**Calculated effective hole mass and band gap for crystals that contain tin**

Listed here are 7 crystals that contain tin with their effective hole mass and band gap, as calculated with LAK in VASP 6.6.1. The structures used here had been relaxed beforehand with r2SCAN, not with the method of the calculations themselves. Of the quantities listed, only the mean atomic mass is not a calculated value, because it is given by the formula. Calculations of this kind do not show whether all of these crystals can be made, and some of them exist only on paper.

| crystal | structure | hole mass (mₑ) | mean atomic mass (u) | band gap (eV) |
|---|---|---|---|---|
| Ge4SnTe2Se3 | I4mm | 0.079 | 90.1 | 0.323 |
| HfPt2SnS8 | C2/c | 1.020 | 78.7 | 1.287 |
| SnS | Pnma | 0.602 | 75.4 | 1.357 |
| ZrSn2Pb3O9 | Amm2 | 1.023 | 72.9 | 3.483 |
| BaSrTiSnO6 | Pmmm | 1.224 | 48.8 | 3.323 |
| SnAsPS6 | R3 | 0.521 | 46.3 | 0.674 |
| CdGe2SnO7 | C2 | 2.394 | 44.4 | 2.825 |

A larger effective hole mass mostly goes with a larger band gap in this table. CdGe2SnO7 has a larger effective hole mass than ZrSn2Pb3O9 (2.394 mₑ against 1.023 mₑ), yet its band gap is smaller: 2.825 eV against 3.483 eV.